**On the maximum gap near the Fermi level, change in volume per atom and distance to the site's neighbours of bromine-doped crystals**

This section turns to 13 bromine-doped crystals, whose maximum gap near the Fermi level, change in volume per atom and distance to the site's neighbours were computed with r2SCAN as implemented in VASP and are listed in the table that follows.

\begin{tabular}{lrrrrr}
\hline
crystal & crystal structure & defect & max. gap near the Fermi level (eV) & change in volume (\%) & mean distance to neighbours (Å) \\
\hline
PbTe & rock salt & Br-doped, cell of 32 atoms & 0.7 & 0.18 & 3.341 \\
SrCa4S5 & R-3m & Br-doped, cell of 30 atoms & 2.9 & 0.54 & 3.031 \\
Cd5Te2SeS2 & R3m & Br-doped, cell of 30 atoms & 0.2 & 0.59 & 2.925 \\
CaCl2 & fluorite & Br-doped, cell of 48 atoms & 5.3 & 0.66 & 2.995 \\
Ge4Te3Se & Pm & Br-doped, cell of 32 atoms & 0.4 & 0.76 & 2.990 \\
TlCl & Cmcm & Br-doped, cell of 24 atoms & 2.8 & 1.02 & 3.256 \\
CaH2CClO3 & C2/m & Br-doped, cell of 32 atoms & 3.9 & 1.43 & 2.199 \\
Cd2SeS & R3m & Br-doped, +0.5\% biaxial strain in the (0001) plane, cell of 28 atoms & 1.0 & 1.86 & 2.888 \\
Mg2ZnCdS4 & R3m & Br-doped, cell of 32 atoms & 2.2 & 2.36 & 2.743 \\
ZnS & wurtzite & Br-doped, cell of 36 atoms & 2.6 & 2.95 & 2.644 \\
CdZnS2 & P3m1 & Br-doped, cell of 36 atoms & 1.8 & 3.10 & 2.795 \\
ZnHgS2 & Cm & Br-doped, cell of 36 atoms & 0.8 & 3.18 & 2.879 \\
HfSiO4 & I4\_1/amd & Br-doped, cell of 36 atoms & 2.6 & 4.08 & 2.439 \\
\hline
\end{tabular}

In most cases, a crystal whose change in volume per atom is larger than that of another has the smaller distance to the site's neighbours of the two, though some pairs depart from this pattern. An exception can be seen in Br-doped ZnHgS2 compared with Br-doped CaH2CClO3, since Br-doped ZnHgS2 has a larger change in volume per atom (3.18 % as opposed to 1.43 %) but a larger distance to the site's neighbours (2.879 Å as opposed to 2.199 Å).

A further exception is found for Br-doped TlCl and Br-doped Cd5Te2SeS2. Of the two, Br-doped TlCl has the larger change in volume per atom (1.02 % against 0.59 %), yet its distance to the site's neighbours of 3.256 Å is larger than the 2.925 Å of Br-doped Cd5Te2SeS2. The largest distance to the site's neighbours in the table is found for Br-doped PbTe, namely 3.341 Å, and the smallest for Br-doped CaH2CClO3, namely 2.199 Å.